### Calculated minimum direct gaps of crystals of space group R3m

Below you will find 13 crystals of space group R3m. Their minimum direct gaps were computed with PBE in VASP. The geometries come from an earlier relaxation with PBEsol. The mean atomic mass in the table is not a calculated result. It follows directly from the formula.

| crystal | mean atomic mass (u) | minimum direct gap (eV) |
|---|---|---|
| AlB4N5 | 14.03 | 3.85 |
| ScAlN2 | 24.99 | 3.20 |
| Ti3CO8 | 23.63 | 2.73 |
| ScBN2 | 20.95 | 2.63 |
| ScGaN2 | 35.67 | 2.36 |
| Si2C3 | 18.44 | 1.69 |
| InGaZnO4 | 44.85 | 1.27 |
| LiBiTe2 | 117.78 | 1.23 |
| MgZn3O4 | 35.56 | 1.10 |
| Cs2Tl2I3Cl3 | 116.16 | 0.98 |
| Ga3In2P5 | 59.37 | 0.87 |
| GeTe | 100.11 | 0.50 |
| GeSnTeSe | 99.48 | 0.24 |

AlB4N5 comes out on top in minimum direct gap, at 3.85 eV, while GeSnTeSe sits at the bottom with 0.24 eV. Crystals with a larger minimum direct gap tend to have a lower mean atomic mass, though not in every case. Not every pair follows this. For ScAlN2 the minimum direct gap is 3.20 eV and the mean atomic mass is 24.99 u. For Si2C3 they are 1.69 eV and 18.44 u. So the larger minimum direct gap here comes with the higher mean atomic mass. Replacing one element by the next heavier member of its group gives no steady trend in minimum direct gap: ScBN2 2.63 eV, ScAlN2 3.20 eV, ScGaN2 2.36 eV. The mean minimum direct gap is 3.01 eV for the 4 crystals that contain nitrogen and 1.18 eV for all others.